### Crystals of two elements: Fermi velocity and density of states near the Fermi level

The following table gathers 18 crystals of two elements, together with their Fermi velocity and density of states near the Fermi level as calculated at the PBEsol level in PySCF 2.15.1. Before these calculations, all structures were relaxed with a different method, r2SCAN. The mean atomic mass in the table is not a result of the calculations, since it follows directly from the chemical formula.

```
crystal,mean Fermi velocity (×10⁵ m/s),DOS within 0.2 eV of the Fermi level (states/eV per atom),mean atomic mass (u)
SiSb (P6/mmm),13.476,0.49,74.92
SiC (WC type),11.112,0.27,20.05
Pt2Sn (I4/mmm),10.330,0.35,169.62
TaC (rock salt),9.688,0.31,96.48
WSi2 (P6/mmm),7.822,0.42,80.00
MoN (WC type),6.420,0.54,54.98
CaSi2 (fluorite),5.787,0.43,32.08
MoC (WC type),5.650,0.21,53.98
YS (zinc blende),5.563,0.53,60.48
ZnSe (rock salt),5.029,0.38,72.18
SnSb (zinc blende),4.756,1.03,120.23
HfAl (Cmcm),4.709,0.58,102.74
NbN (NiAs type),4.669,0.20,53.46
SiSn (R-3m),4.488,0.21,73.40
VRu (CsCl type),3.258,1.52,76.01
NbN (wurtzite),3.194,0.30,53.46
VCu (CsCl type),2.152,1.06,57.24
TiNi3 (Cu3Au type),2.011,0.44,55.99
```

Knowing the density of states near the Fermi level of a crystal here tells you little about its Fermi velocity, since the two show no clear connection.